## Results for single layers: mean nearest-neighbour distance, density of states near the Fermi level and work function

We consider 11 single layers. Their mean nearest-neighbour distance, density of states near the Fermi level and work function were computed in the unnamed plane-wave code at the LDA level and are listed below.

| crystal | mean nearest-neighbour distance (Å) | DOS within 0.2 eV of the Fermi level (states/eV per atom) | work function (eV) |
|---|---|---|---|
| PdBr2 | 2.5719 | 1.82 | 5.44 |
| VS2 | 2.3069 | 0.76 | 5.66 |
| NiPS4 | 2.0719 | 0.53 | 5.30 |
| VO2 | 1.9048 | 0.53 | 6.65 |
| TiTe2 | 2.7202 | 0.50 | 5.02 |
| VPS4 | 2.0966 | 0.41 | 5.25 |
| Ta3NbSe8 | 2.5326 | 0.41 | 5.10 |
| TaSnS4 | 2.4631 | 0.39 | 5.76 |
| ZrTe2 | 2.8588 | 0.34 | 5.11 |
| Bi3Se4 | 2.8690 | 0.32 | 4.76 |
| CuC2S2N2 | 1.3961 | 0.23 | 5.72 |

Crystals with a larger mean nearest-neighbour distance tend to have a smaller work function. The rule is not strict. TaSnS4 is an exception. Its mean nearest-neighbour distance is larger than that of NiPS4 (2.4631 Å against 2.0719 Å). Yet its work function, 5.76 eV, is larger than that of NiPS4, 5.30 eV. The 3 crystals that contain vanadium have a mean work function of 5.85 eV. For the others, the mean is 5.28 eV.